The table lists the band gaps of 10 crystals of space group P2/m, as calculated at the SCAN level with VASP. The geometries used were obtained from a preceding relaxation with r2SCAN. Unlike the other quantities, the mean atomic mass follows from the composition alone and was not obtained from the calculations.

```json
[
  {"crystal": "Nb6CN5", "band gap (eV)": 0.00, "mean atomic mass (u)": 53},
  {"crystal": "Y6ScAlN8", "band gap (eV)": 0.61, "mean atomic mass (u)": 45},
  {"crystal": "Y6ScBN8", "band gap (eV)": 0.74, "mean atomic mass (u)": 44},
  {"crystal": "WMo3", "band gap (eV)": 0.00, "mean atomic mass (u)": 118},
  {"crystal": "HfW2N3", "band gap (eV)": 0.00, "mean atomic mass (u)": 98},
  {"crystal": "Y6ScInN8", "band gap (eV)": 0.90, "mean atomic mass (u)": 50},
  {"crystal": "Y6ScGaN8", "band gap (eV)": 0.76, "mean atomic mass (u)": 48},
  {"crystal": "HfTaC2", "band gap (eV)": 0.00, "mean atomic mass (u)": 96},
  {"crystal": "Si3GeO8", "band gap (eV)": 4.70, "mean atomic mass (u)": 24},
  {"crystal": "TiTa5Ru6", "band gap (eV)": 0.00, "mean atomic mass (u)": 130}
]
```

Descending one group in the series Y6ScBN8 0.74 eV, Y6ScAlN8 0.61 eV, Y6ScGaN8 0.76 eV, Y6ScInN8 0.90 eV, with all other elements unchanged, the band gap is not altered in a consistent direction. The band gap and the mean atomic mass are found to change in opposite directions in most cases. A departure from this tendency is seen for Y6ScInN8 and Y6ScAlN8. Although the band gap of Y6ScInN8 (0.90 eV) is larger than that of Y6ScAlN8 (0.61 eV), its mean atomic mass is higher, at 50 u against 45 u.